**A table of density and mean nearest-neighbour distance for crystals of space group P6_3/mmc**

We calculated the density and mean nearest-neighbour distance of 8 crystals of space group P6_3/mmc with r2SCAN+SOC, using the unnamed code, and list them in the table.

```
crystal  density (g/cm³)  mean nearest-neighbour distance (Å)
RuB2                 7.7                               1.9620
Ni3Si                8.1                               2.4280
Ni3Ge                9.4                               2.4842
Ni3Sn                9.8                               2.5391
Ni3Sb                9.8                               2.5659
VRh3                11.1                               2.6404
AuSn                 9.7                               2.7405
ThRh2               12.8                               2.7970
```

At 12.8 g/cm³, the density of ThRh2 is the highest in the table. At the other end stands RuB2, whose density of 7.7 g/cm³ is the lowest. The mean nearest-neighbour distance and the density largely go together: a larger mean nearest-neighbour distance usually comes with a higher density. Not every pair fits, however. Compared with Ni3Sn, AuSn has the larger mean nearest-neighbour distance, 2.7405 Å against 2.5391 Å, and still its density of 9.7 g/cm³ is lower than the 9.8 g/cm³ of Ni3Sn. The series Ni3Si 8.1 g/cm³, Ni3Ge 9.4 g/cm³, Ni3Sn 9.8 g/cm³ changes only one element, each time for the next one down the group, and the density grows with every step.